Debye temperature, bulk modulus and formation energy of crystals of four elements

Below are calculated values of Debye temperature, bulk modulus and formation energy for 8 crystals of four elements. The calculations used BLYP in SIESTA.

| crystal | elastic Debye temperature (K) | bulk modulus (GPa) | formation energy (eV/atom) |
|---|---|---|---|
| CsRbGeF6 (F-43m) | 134.30 | 13.8 | -2.84 |
| CsRbSiF6 (F-43m) | 169.53 | 18.5 | -3.25 |
| Na2Li4HgPb (P4/mmm) | 175.78 | 23.4 | -0.32 |
| Sr3CaHg2Sn2 (P-4m2) | 201.00 | 32.4 | -0.73 |
| SrCa3Hg2Sn2 (P-4m2) | 213.23 | 32.8 | -0.70 |
| ScGa2BiO6 (R3) | 379.80 | 102.5 | -2.02 |
| LaGa2BiO6 (R3) | 380.43 | 102.6 | -2.04 |
| AlB2PN2 (P3m1) | 901.90 | 179.5 | -0.78 |

AlB2PN2 has the highest Debye temperature in the table, at 901.90 K. CsRbGeF6 has the lowest, at 134.30 K. Sorted by bulk modulus, the crystals stand in exactly the same order as sorted by Debye temperature. There is no exception.